Density, longitudinal speed of sound, minimum optical phonon frequency and shear modulus, computed for crystals of four elements

For 8 crystals of four elements, this entry gives density, longitudinal speed of sound, minimum optical phonon frequency and shear modulus as obtained from MACE-MPA-0 calculations in MACE 0.3.16.

```
crystal     structure  density (g/cm³)  longitudinal speed of sound (km/s)  min. optical phonon at Γ (cm⁻¹)  shear modulus (GPa)
HfSi2GeO8         P-1              6.4                                 8.2                           100.44               143.99
HfSiGe2O8         P-1              6.7                                 7.6                           103.48               128.10
La3TiAl2O9     P4/mmm              6.4                                 7.4                            62.18               109.89
CrInH2O4           Pm              5.2                                 6.8                           148.36                78.00
Ba2AlSbO6       Fm-3m              6.6                                 6.2                           134.01                81.35
NbCoAgRh         Pmmm             10.2                                 5.4                            63.45                80.14
FeNi4Cu2Pt       P4mm             10.6                                 5.2                           108.29                76.04
BaAu2SnO4       P-3m1              7.6                                 3.2                            29.78                16.79
```

Crystals with a higher shear modulus tend to have a higher longitudinal speed of sound as well. Compared with CrInH2O4, Ba2AlSbO6 has a higher shear modulus, 81.35 GPa against 78.00 GPa. Even so, its longitudinal speed of sound of 6.2 km/s is lower than that of CrInH2O4, 6.8 km/s. Between BaAu2SnO4, at 16.79 GPa, and HfSi2GeO8, at 143.99 GPa, lie all other shear moduli of the table.